For 8 crystals of space group Im-3m, the table gives the degree of spin polarisation near the Fermi level and elastic constant C12 calculated with PBEsol in the unnamed code.

| crystal | degree of spin polarisation (%) | C12 (GPa) |
|---|---|---|
| Fe4Co3Pt | 71.28 | 213.6 |
| Mn3AlPt4 | 34.19 | 220.3 |
| Mn3AlNi4 | 43.54 | 174.7 |
| MnNi4Ge3 | 5.50 | 163.1 |
| Fe4Co3Pd | 70.47 | 207.2 |
| Mn3AlIr4 | 89.12 | 230.2 |
| MnFe4Co3 | 18.97 | 168.9 |
| Fe4Co3Ni | 70.89 | 209.0 |

Degree of spin polarisation near the Fermi level ranges from 5.50 % for MnNi4Ge3 to 89.12 % for Mn3AlIr4. The table shows a tendency for a higher elastic constant C12 to go along with a higher degree of spin polarisation near the Fermi level. Mn3AlPt4 and Fe4Co3Pd go against this tendency. The elastic constant C12 of Mn3AlPt4 is higher (220.3 GPa against 207.2 GPa), but its degree of spin polarisation near the Fermi level is lower (34.19 % against 70.47 %). Of the crystals in the table, 5 contain manganese. Their mean degree of spin polarisation near the Fermi level is 38.26 %, while the remaining ones average 70.88 %.